Computed mean nearest-neighbour distance, density of states near the Fermi level and density for crystals that contain iridium

This table brings together 15 crystals that contain iridium and their mean nearest-neighbour distance, density of states near the Fermi level and density. The numbers come from optB88-vdW calculations run in VASP. Unlike the other columns, the mean atomic mass needs no calculation: it comes straight from the formula.

| crystal | mean nearest-neighbour distance (Å) | DOS within 0.2 eV of the Fermi level (states/eV per atom) | mean atomic mass (u) | density (g/cm³) |
|---|---|---|---|---|
| HfIr3 (Cu3Au type) | 2.808 | 0.72 | 189 | 20.0 |
| Pd2PtIrGe4 (Pm) | 2.500 | 0.32 | 111 | 11.1 |
| IrSe2 (rutile) | 2.484 | 1.19 | 117 | 9.0 |
| LiAl2Ir (Heusler) | 2.616 | 0.39 | 63 | 7.6 |
| FeIr3 (Cu3Au type) | 2.711 | 1.33 | 158 | 18.6 |
| IrO2 (rutile) | 1.978 | 0.52 | 75 | 11.3 |
| Al2CuIr (P4/mmm) | 2.592 | 0.28 | 77 | 9.5 |
| GaIr (Pnma) | 2.568 | 0.52 | 131 | 14.2 |
| IrMo (Pmma) | 2.732 | 0.70 | 144 | 15.9 |
| Al4CoNi2Ir (Pmmm) | 2.502 | 0.45 | 60 | 8.0 |
| IrWO4 (Cmmm) | 1.986 | 0.29 | 73 | 10.8 |
| GaIr (R-3m) | 2.635 | 0.66 | 131 | 14.7 |
| TaIr3 (P6_3/mmc) | 2.760 | 0.39 | 189 | 20.7 |
| TaIr3 (Cu3Au type) | 2.780 | 0.37 | 189 | 20.7 |
| TaCo2Ir (P4/mmm) | 2.643 | 0.81 | 123 | 15.5 |

If you sort the crystals by mean nearest-neighbour distance, the mean atomic mass generally climbs along with it, if not at every single step. LiAl2Ir goes against this: its mean nearest-neighbour distance is larger than that of IrSe2 (2.616 Å against 2.484 Å), yet its mean atomic mass is lower (63 u against 117 u). The mean nearest-neighbour distance ranges from 1.978 Å for IrO2 up to 2.808 Å for HfIr3.